This table contains 6 crystals of space group Cm that contain oxygen. Their minimum direct gap and effective hole mass were computed with PBEsol in CP2K. Prior to these calculations, the structures were relaxed with r2SCAN. No calculation is involved in the mean atomic mass, which is given by the formula of each crystal.

```
crystal    mean atomic mass (u)  minimum direct gap (eV)  hole mass (mₑ)
TaVMoO8                    41.4                    1.486            2.28
Ta2Nb4O15                  46.4                    2.825            1.95
ZrHfTi2O8                  41.1                    2.960            1.71
ZrHfGe2O8                  45.2                    3.816            2.31
ZrSi2GeO8                  29.0                    4.131            2.69
ZrHfSi2O8                  37.8                    4.447            3.23
```

Among the crystals listed, ZrHfSi2O8 has the largest effective hole mass, at 3.23 mₑ, and ZrHfTi2O8 the smallest, at 1.71 mₑ. A general tendency is observed for the effective hole mass and the minimum direct gap to rise together. An exception is formed by TaVMoO8 and ZrHfTi2O8: TaVMoO8 has the larger effective hole mass (2.28 mₑ against 1.71 mₑ), yet its minimum direct gap is smaller (1.486 eV against 2.960 eV). Although the effective hole mass is almost equal for TaVMoO8 (2.28 mₑ) and ZrHfGe2O8 (2.31 mₑ), the minimum direct gap differs markedly, being 1.486 eV and 3.816 eV respectively.